# Crystals of space group P2_1/m that contain oxygen, band gap and volume per atom

The data set covers 15 crystals of space group P2_1/m that contain oxygen. For each of them the table gives the band gap and volume per atom, calculated with PBEsol in VASP.

| crystal | band gap (eV) | volume per atom (Å³) |
|---|---|---|
| MoTeO6 | 0.000 | 13.675 |
| BaAl2RuO6 | 0.000 | 14.229 |
| Cu2SO | 0.000 | 11.290 |
| HfNbO4 | 0.000 | 10.880 |
| Na2SnSbCO7 | 0.000 | 15.236 |
| In2O3 | 0.379 | 12.148 |
| CdSnO2 | 0.446 | 16.905 |
| Hf2N2O | 1.136 | 12.115 |
| MgMnO2 | 1.160 | 9.935 |
| GeSnO4 | 1.276 | 12.178 |
| Na3MnPCO7 | 1.991 | 11.914 |
| PbSeO3 | 2.777 | 15.623 |
| ZrGeO4 | 3.720 | 11.378 |
| SrTiO3 | 3.950 | 16.190 |
| Lu2Si2O7 | 4.841 | 12.287 |

I could not find a clear link between the band gap and the volume per atom in these data. The mean volume per atom comes to 14.773 Å³ over the 3 crystals that contain tin, and to 12.639 Å³ over all others.